We list 9 vanadium-doped crystals that contain oxygen in the table below. Each row shows the substitution energy and gap between filled and empty levels of one crystal. These values were computed with PBE in VASP.

```
crystal    crystal structure                     defect  substitution energy (eV)  gap between filled and empty levels (eV)
GeO2                    C2/m  V-doped, cell of 36 atoms                      -2.7                                     0.000
Li2TiWO6                  R3  V-doped, cell of 40 atoms                       2.1                                     0.000
Ba2HfTiO6             P4/mmm  V-doped, cell of 40 atoms                       2.5                                     0.000
BaSnO3      cubic perovskite  V-doped, cell of 40 atoms                      -1.9                                     0.000
WMoO6                   Amm2  V-doped, cell of 32 atoms                       0.9                                     0.000
GeSn3O8                 Cmmm  V-doped, cell of 24 atoms                      -1.9                                     0.139
BaTiO3                  Amm2  V-doped, cell of 30 atoms                       2.4                                     0.301
Al2O3                   R-3c  V-doped, cell of 40 atoms                       2.6                                     0.380
Zr3HfO8                 Pmm2  V-doped, cell of 48 atoms                       3.8                                     0.400
```

In most cases, the crystal with the higher substitution energy also has the larger gap between filled and empty levels. V-doped Ba2HfTiO6 and V-doped GeSn3O8 go against this tendency. The substitution energy of V-doped Ba2HfTiO6 is higher, at 2.5 eV against -1.9 eV. Yet its gap between filled and empty levels is smaller, at 0.000 eV against 0.139 eV. Of the crystals in the table, 3 contain titanium. For these, the substitution energy averages 2.3 eV. For the rest, it averages 0.1 eV. The highest substitution energy belongs to V-doped Zr3HfO8. The lowest substitution energy belongs to V-doped GeO2.

The defects are neutral. Their energies are for atoms exchanged with the pure elements.